None of the numbers below were measured. The formation energy, maximum atomic spin moment, volume per atom and band gap on the k-point mesh of these 16 crystals of space group Cmcm were calculated with PBE+U in VASP 6.6.1. Gaps under 0.1 eV are given as zero.

| crystal | formation energy (eV/atom) | max. spin moment of an atom (μB) | volume per atom (Å³) | gap on the k-point mesh (eV) |
|---|---|---|---|---|
| EuReC2 | 0.11 | 6.67 | 16.0 | 0.00 |
| NaMgVO4 | −2.59 | 0.00 | 12.4 | 3.63 |
| Na4CoSbO5 | −1.54 | 2.70 | 14.1 | 0.00 |
| Na4FeAuO5 | −1.54 | 4.20 | 13.7 | 1.97 |
| Rb2EuZn7 | −0.01 | 6.75 | 27.4 | 0.00 |
| Gd3Al2Ge2 | −0.55 | 7.02 | 23.1 | 0.00 |
| Lu3CrPbO8 | −3.05 | 1.10 | 13.7 | 0.71 |
| VAg3F8 | −2.08 | 0.96 | 16.0 | 0.17 |
| GdIn4Au | −0.31 | 6.97 | 25.0 | 0.00 |
| ScMn2O5 | −2.52 | 3.65 | 12.0 | 0.00 |
| La3Mn2O7 | −3.15 | 4.28 | 13.9 | 0.00 |
| RbHfCoF7 | −3.44 | 2.80 | 14.8 | 3.26 |
| Ba4VAuO6 | −2.48 | 1.74 | 19.7 | 0.64 |
| GdAu3Pb6 | −0.04 | 7.10 | 28.7 | 0.00 |
| Cr2PtO5 | −1.71 | 2.91 | 12.0 | 0.28 |
| Eu3ReC7 | 0.36 | 6.73 | 15.3 | 0.00 |

Eu3ReC7 has the highest formation energy in the table, at 0.36 eV/atom, and RbHfCoF7 the lowest, at −3.44 eV/atom. A higher formation energy mostly comes with a larger maximum atomic spin moment. Not every crystal fits. Na4CoSbO5 has a formation energy of −1.54 eV/atom and La3Mn2O7 one of −3.15 eV/atom, so the formation energy of Na4CoSbO5 is higher. Yet the maximum atomic spin moment of Na4CoSbO5 is smaller: 2.70 μB against 4.28 μB. Among the 3 crystals that contain europium, the mean formation energy is 0.15 eV/atom. The remaining crystals average −1.92 eV/atom.